Density of states near the Fermi level, surface energy and work function for a set of films that contain iridium

The values of density of states near the Fermi level, surface energy and work function below were calculated, not measured. They cover 9 films that contain iridium and were obtained with PBE in SIESTA.

```json
[
  {"crystal": "LaNiIrAs2(100)", "crystal structure": "P4/nmm", "film": "4.4 Å", "DOS within 0.2 eV of the Fermi level (states/eV per atom)": 0.582, "surface energy (J/m²)": 1.0, "work function (eV)": 3.592},
  {"crystal": "IrMo(110)", "crystal structure": "Pmma", "film": "8.2 Å", "DOS within 0.2 eV of the Fermi level (states/eV per atom)": 0.957, "surface energy (J/m²)": 3.4, "work function (eV)": 3.963},
  {"crystal": "Al4CuIr(100)", "crystal structure": "I422", "film": "9.1 Å", "DOS within 0.2 eV of the Fermi level (states/eV per atom)": 0.377, "surface energy (J/m²)": 1.6, "work function (eV)": 4.063},
  {"crystal": "TiIrSi2(010)", "crystal structure": "Pmc2_1", "film": "14.0 Å", "DOS within 0.2 eV of the Fermi level (states/eV per atom)": 0.624, "surface energy (J/m²)": 1.7, "work function (eV)": 4.551},
  {"crystal": "IrTe2(10-10)", "crystal structure": "CdI2 type", "film": "10.2 Å", "DOS within 0.2 eV of the Fermi level (states/eV per atom)": 0.577, "surface energy (J/m²)": 0.8, "work function (eV)": 4.663},
  {"crystal": "CoIrSi4(101)", "crystal structure": "P4/mmm", "film": "12.8 Å", "DOS within 0.2 eV of the Fermi level (states/eV per atom)": 0.350, "surface energy (J/m²)": 1.2, "work function (eV)": 4.928},
  {"crystal": "Pt2Ir(001)", "crystal structure": "Immm", "film": "8.3 Å", "DOS within 0.2 eV of the Fermi level (states/eV per atom)": 2.011, "surface energy (J/m²)": 2.3, "work function (eV)": 5.225},
  {"crystal": "RhIr(110)", "crystal structure": "Pmmm", "film": "8.9 Å", "DOS within 0.2 eV of the Fermi level (states/eV per atom)": 1.401, "surface energy (J/m²)": 2.4, "work function (eV)": 5.273},
  {"crystal": "PtIrO4(100)", "crystal structure": "Cmmm", "film": "6.4 Å", "DOS within 0.2 eV of the Fermi level (states/eV per atom)": 0.602, "surface energy (J/m²)": 0.9, "work function (eV)": 6.727}
]
```

The surface energy and the density of states near the Fermi level tend to rise together. One exception involves Al4CuIr(100) and PtIrO4(100). Of the two, Al4CuIr(100) has the higher surface energy, 1.6 J/m² to 0.9 J/m². Its density of states near the Fermi level, at 0.377 states/eV per atom, is lower than the 0.602 states/eV per atom of PtIrO4(100). IrMo(110) and Pt2Ir(001) are another exception. IrMo(110) has the higher surface energy, at 3.4 J/m² against 2.3 J/m². Yet its density of states near the Fermi level is lower, at 0.957 states/eV per atom against 2.011 states/eV per atom. The surface energy ranges from 0.8 J/m² for IrTe2(10-10) to 3.4 J/m² for IrMo(110).